Calculated values (r2SCAN, the unnamed code) of the density of states near the Fermi level, maximum shift of a host atom and outward shift of the neighbours are tabulated for 17 point defects in crystals that contain carbon.

```
crystal    crystal structure                                               defect  DOS within 0.4 eV of the Fermi level (states/eV per atom)  max. shift of a host atom (Å)  mean outward shift of neighbours (Å)
Si3GeSnC3               P3m1           Si vacancy (site 1 of 3), cell of 31 atoms                                                       0.16                            0.3                                 0.248
Hf2TaNbC4               C2/m           Hf vacancy (site 3 of 3), cell of 31 atoms                                                       0.21                            0.1                                 0.065
HfTa2C3                 Immm            C vacancy (site 1 of 2), cell of 29 atoms                                                       0.26                            0.1                                 0.089
HfNbC2                P4/mmm  C vacancy (next to 4 Hf and 2 Nb), cell of 31 atoms                                                       0.27                            0.1                                 0.084
TaW2Mo2C5               P3m1            W vacancy (site 1 of 2), cell of 39 atoms                                                       0.28                            0.1                                 0.105
ZrHf2C3                P-3m1                         Zr vacancy, cell of 23 atoms                                                       0.28                            0.1                                 0.102
Nb2WSi3C6               P3m1            C vacancy (site 5 of 6), cell of 47 atoms                                                       0.29                            0.3                                -0.248
YbC6                P6_3/mmc                         Yb vacancy, cell of 55 atoms                                                       0.29                            0.1                                -0.013
ZrTa3C4               P2_1/m  C vacancy (next to 5 Ta and 1 Zr), cell of 31 atoms                                                       0.30                            0.1                                 0.064
Zr2SiC                Pmc2_1                   C-on-Si antisite, cell of 32 atoms                                                       0.30                            0.3                                 0.269
TiNbCN                   R3m                  Nb-on-Ti antisite, cell of 28 atoms                                                       0.33                            0.0                                 0.030
Ta6C2N                  P312            C vacancy (site 2 of 2), cell of 26 atoms                                                       0.34                            0.0                                 0.011
Nb2Si3C5                P3m1            C vacancy (site 2 of 5), cell of 39 atoms                                                       0.34                            0.2                                -0.027
Zr2InC              P6_3/mmc                          C vacancy, cell of 31 atoms                                                       0.37                            0.1                                 0.079
ZnAl3C3                  R3m                         Zn vacancy, cell of 27 atoms                                                       0.44                            0.5                                 0.108
Ti4HgPbC2              P-6m2           Ti vacancy (site 1 of 2), cell of 31 atoms                                                       0.49                            0.1                                 0.101
Zr3C2                   R-3c                          C vacancy, cell of 29 atoms                                                       0.60                            0.1                                 0.069
```

In this set, the density of states near the Fermi level and the outward shift of the neighbours appear unrelated. Averaged over the 4 crystals that contain hafnium, the density of states near the Fermi level is 0.26 states/eV per atom. Over the remaining crystals it is 0.35 states/eV per atom.